# Data for crystals of two elements: minimum direct gap and mean nearest-neighbour distance

For 13 crystals of two elements, the minimum direct gap and mean nearest-neighbour distance were calculated with revPBE, using SIESTA. The values are given in the table below.

\begin{tabular}{lrrr}
\hline
crystal & structure & minimum direct gap (eV) & mean nearest-neighbour distance (Å) \\
\hline
MgTe & wurtzite & 2.50 & 2.848 \\
Si2Ge & P-3m1 & 0.86 & 2.420 \\
ZnS & wurtzite & 2.24 & 2.396 \\
CaF2 & Pmc2\_1 & 6.69 & 2.304 \\
ZrO2 & rutile & 3.50 & 2.124 \\
ZrO2 & P4\_2/nmc & 4.00 & 2.089 \\
ZnO & P4\_2/mnm & 1.10 & 1.981 \\
TiO2 & P2\_1/c & 2.34 & 1.912 \\
Nb2O5 & C2/m & 2.73 & 1.872 \\
Si3N4 & Fd-3m & 3.30 & 1.826 \\
WO3 & Cmcm & 1.50 & 1.818 \\
GeO2 & C222\_1 & 3.03 & 1.784 \\
B4C3 & R-3m & 2.34 & 1.629 \\
\hline
\end{tabular}

MgTe is found to have the largest mean nearest-neighbour distance in the table (2.848 Å), while B4C3 has the smallest (1.629 Å). In this set of crystals, the minimum direct gap shows no clear dependence on the mean nearest-neighbour distance.